Crystals of space group I4/mmm, calculated minimum optical phonon frequency and elastic constant C44

Listed below are 15 crystals of space group I4/mmm together with their minimum optical phonon frequency and elastic constant C44. All values were calculated with PBE using CP2K 2026.2.

```
crystal   min. optical phonon at Γ (cm⁻¹)  C44 (GPa)
Al3Mo                              190.19      88.99
WGe2                               162.08     137.07
TaRe2                              122.59     150.48
Sc3In2N5                           103.19     133.83
CoIr2Si6                            87.68      54.35
SrGa2Pd2                            85.07      28.03
CoPd2Si6                            80.11      49.35
CoNi2Ge6                            79.58      35.64
Sr4Sb2O                             67.43      24.91
SrIn2Si2                            63.84      20.80
CoNi2Sn6                            57.73      26.98
Ba3Sc2S6                            43.88      17.78
Bi2SeO2                             13.48      10.45
SnPb4Te5                           -39.79      15.20
Ge3Se2S                           -121.55      19.15
```

Of all crystals in the table, Ge3Se2S has the lowest minimum optical phonon frequency (-121.55 cm⁻¹) and Al3Mo the highest (190.19 cm⁻¹). In general, the elastic constant C44 is higher where the minimum optical phonon frequency is higher. This does not hold for every pair. Al3Mo has a higher minimum optical phonon frequency than TaRe2 (190.19 cm⁻¹ against 122.59 cm⁻¹), but a lower elastic constant C44 (88.99 GPa against 150.48 GPa). Where a phonon frequency in the table is shown with a minus sign, an imaginary frequency is meant, and the structure is not stable in this form.